This table holds 10 films that contain aluminium. Each row gives the mean nearest-neighbour distance and electron affinity, calculated with r2SCAN in the unnamed plane-wave code.

\begin{tabular}{lrrrr}
\hline
crystal & crystal structure & film & mean nearest-neighbour distance (Å) & electron affinity (eV) \\
\hline
Al2In3As5(11-20) & R3m & 8.4 Å & 2.53 & 3.85 \\
AlGaIn4As6(010) & Cm & 12.6 Å & 2.52 & 4.01 \\
Al3SbAs2(11-20) & P3m1 & 6.2 Å & 2.48 & 4.92 \\
Al5SbAs3P(11-20) & R3m & 6.1 Å & 2.43 & 4.95 \\
GaAlAs2(11-20) & P3m1 & 12.0 Å & 2.43 & 3.93 \\
AlGaAsP(010) & Cm & 17.7 Å & 2.38 & 4.22 \\
Al2GaP3(11-20) & P3m1 & 7.7 Å & 2.33 & 4.20 \\
Sc3Al2N5(100) & C2/m & 10.4 Å & 2.03 & 3.18 \\
AlGaAsN(11-20) & P3m1 & 5.4 Å & 1.99 & 4.48 \\
AlAgO2(10-10) & P6\_3/mmc & 5.0 Å & 1.90 & 3.66 \\
\hline
\end{tabular}

The electron affinity ranges from 3.18 eV for Sc3Al2N5(100) to 4.95 eV for Al5SbAs3P(11-20). Compare the electron affinity with the mean nearest-neighbour distance. No clear trend links them in this set. The 7 crystals that contain arsenic have a mean electron affinity of 4.34 eV. The others have a mean of 3.68 eV.